# Mean nearest-neighbour distance and density computed for crystals of 5 elements

The table below gives the mean nearest-neighbour distance and density of 18 crystals of 5 elements. All values come from rVV10 calculations carried out in the unnamed code.

```
crystal	structure	mean nearest-neighbour distance (Å)	density (g/cm³)
H2C9S2N2Cl2	P-1	1.38	1.992
CuH12C4Br2N20	P4nc	1.25	2.225
H2SeC10O2F4	P-1	1.33	2.301
TeH5C9ClO	P-1	1.30	2.384
TeH2C10O2F4	P-1	1.34	2.573
H2C6S2I2O	P-1	1.44	3.117
GaGeSnSbS5	P3m1	2.69	4.428
Ge4TeSeSO	Pm	2.37	4.716
AlGa2Ag3Se3S3	Cm	2.41	4.856
GaGeSnSbSe5	P3m1	2.82	5.586
Ge2SnSb6Te9S3	Cm	2.95	5.680
GaGe2SbTe2Se3	P3m1	2.85	5.691
AlGa2Tl3Se3S3	Cm	2.55	5.724
LuNbSiGeO8	I-4m2	1.78	5.889
GaGeSnSbTe5	P3m1	3.02	6.051
Cd3Sn3Te3SeS2	Cm	2.92	6.056
WSnTeSeS2	P3m1	2.63	6.724
Ta2Nb2Te3Se2S3	P3m1	2.63	6.919
```

- For the density, Ta2Nb2Te3Se2S3 marks the upper end of the table at 6.919 g/cm³, and H2C9S2N2Cl2 marks the lower end at 1.992 g/cm³.
- On the whole, the density grows with the mean nearest-neighbour distance, although the trend admits exceptions.
- Compare GaGeSnSbS5 with LuNbSiGeO8. The mean nearest-neighbour distance of GaGeSnSbS5 is larger (2.69 Å against 1.78 Å), while its density is lower (4.428 g/cm³ against 5.889 g/cm³).
- The mean density is 2.432 g/cm³ among the 6 crystals that contain carbon and 5.693 g/cm³ among the others.

Such calculations do not establish that all of these crystals can be made, and some of them have so far appeared only on paper.